Table of point defects in crystals that contain fluorine with maximum gap near the Fermi level and substitution energy

The following table holds maximum gap near the Fermi level and substitution energy of 6 point defects in crystals that contain fluorine, as computed with PBE in ABINIT.

```json
[
  {"crystal": "LiAgF2", "crystal structure": "I-42d", "defect": "Pb-doped, cell of 32 atoms", "max. gap near the Fermi level (eV)": 1.52, "substitution energy (eV)": 2.74},
  {"crystal": "Na2CaOF2", "crystal structure": "P4/mmm", "defect": "Li-doped, cell of 24 atoms", "max. gap near the Fermi level (eV)": 2.24, "substitution energy (eV)": -0.36},
  {"crystal": "K2PtF6", "crystal structure": "P-3m1", "defect": "Cs-doped, cell of 54 atoms", "max. gap near the Fermi level (eV)": 2.45, "substitution energy (eV)": 0.07},
  {"crystal": "SnF2", "crystal structure": "P4_12_12", "defect": "Ge-doped, cell of 24 atoms", "max. gap near the Fermi level (eV)": 3.36, "substitution energy (eV)": 0.47},
  {"crystal": "BaMgCl2F2", "crystal structure": "Cm", "defect": "Se-doped, cell of 24 atoms", "max. gap near the Fermi level (eV)": 3.52, "substitution energy (eV)": 3.06},
  {"crystal": "SrCaF4", "crystal structure": "P4/mmm", "defect": "Bi-doped, cell of 24 atoms", "max. gap near the Fermi level (eV)": 4.38, "substitution energy (eV)": 7.02}
]
```

For the maximum gap near the Fermi level, Bi-doped SrCaF4 leads the table with 4.38 eV, and Pb-doped LiAgF2 comes last with 1.52 eV. The maximum gap near the Fermi level and the substitution energy tend to rise together here: a larger maximum gap near the Fermi level usually comes with a higher substitution energy. Cs-doped K2PtF6 and Pb-doped LiAgF2 do not fit the tendency. With the larger maximum gap near the Fermi level (2.45 eV against 1.52 eV), Cs-doped K2PtF6 still has the lower substitution energy (0.07 eV against 2.74 eV). Each defect is neutral, and its energy counts atoms exchanged with the pure elements.